## Young's modulus, longitudinal speed of sound and maximum zone-centre phonon frequency without LO shift for a set of crystals of space group Imma

Using SevenNet with SevenNet-l3i5, we calculated the Young's modulus, longitudinal speed of sound and maximum zone-centre phonon frequency without LO shift of 7 crystals of space group Imma. Here are the numbers. The mean atomic mass is not a calculated result. It follows directly from the formula.

```
crystal   mean atomic mass (u)  Young's modulus (GPa)  longitudinal speed of sound (km/s)  max. phonon at Γ, no LO shift (cm⁻¹)
BaYO3                     54.8                  91.86                                 5.2                                618.10
ScFeCo                    53.2                  92.43                                 4.8                                254.65
LaYHf2O7                  63.3                 225.07                                 6.1                                755.43
MnCoIr                   102.0                 207.27                                 4.7                                423.44
GaBiO3                    65.3                 152.09                                 5.0                                631.09
VSbSe4                    81.4                  29.21                                 2.9                                228.90
TiMoN                     52.6                 235.49                                 6.9                                604.10
```

- Of all the crystals listed, TiMoN has the highest Young's modulus at 235.49 GPa, while VSbSe4 has the lowest at 29.21 GPa.
- The longitudinal speed of sound and the Young's modulus mostly move together here. A crystal with a higher longitudinal speed of sound usually also has a higher Young's modulus.
- The trend does not hold for BaYO3 and MnCoIr. The longitudinal speed of sound is 5.2 km/s for BaYO3 and 4.7 km/s for MnCoIr, while the Young's modulus is 91.86 GPa for BaYO3, which is lower than the 207.27 GPa of MnCoIr.